The maximum atomic spin moments reported here for 16 crystals that contain oxygen are calculated values. They were obtained with GPAW, using revPBE. The structures used here were obtained from a previous relaxation with PBE. The mean atomic mass is given for reference and is derived from the chemical formula alone.

| crystal | mean atomic mass (u) | max. spin moment of an atom (μB) |
|---|---|---|
| ZrFePb2O6 (Fm-3m) | 66 | 1.6 |
| BiFeO3 (R3c) | 63 | 3.3 |
| Ba2ZrFeO6 (Fm-3m) | 52 | 3.2 |
| VWO4 (Pc) | 50 | 1.6 |
| CdCo3O4 (P3m1) | 44 | 2.5 |
| V2WMoO8 (P1) | 42 | 1.7 |
| Sr2CrO4 (I4/mmm) | 42 | 1.8 |
| Sr2VO4 (I4/mmm) | 41 | 0.8 |
| CaNiSO (Pmmm) | 37 | 0.7 |
| FeNiO2 (P3m1) | 37 | 3.6 |
| MnGeO4 (Cmmm) | 32 | 2.6 |
| Mn2SO4 (P2/c) | 29 | 4.4 |
| MgNiO2 (P3m1) | 29 | 1.6 |
| MnCrO4 (Cmmm) | 28 | 2.5 |
| CuSO4 (F-43m) | 27 | 0.5 |
| AlFeN2O8 (C2) | 20 | 3.8 |

The maximum atomic spin moment ranges from 0.5 μB for CuSO4 to 4.4 μB for Mn2SO4. No clear relation between the mean atomic mass and the maximum atomic spin moment is apparent in this table. The 5 crystals that contain iron have a mean maximum atomic spin moment of 3.1 μB, whereas the mean for the remaining crystals is 1.9 μB.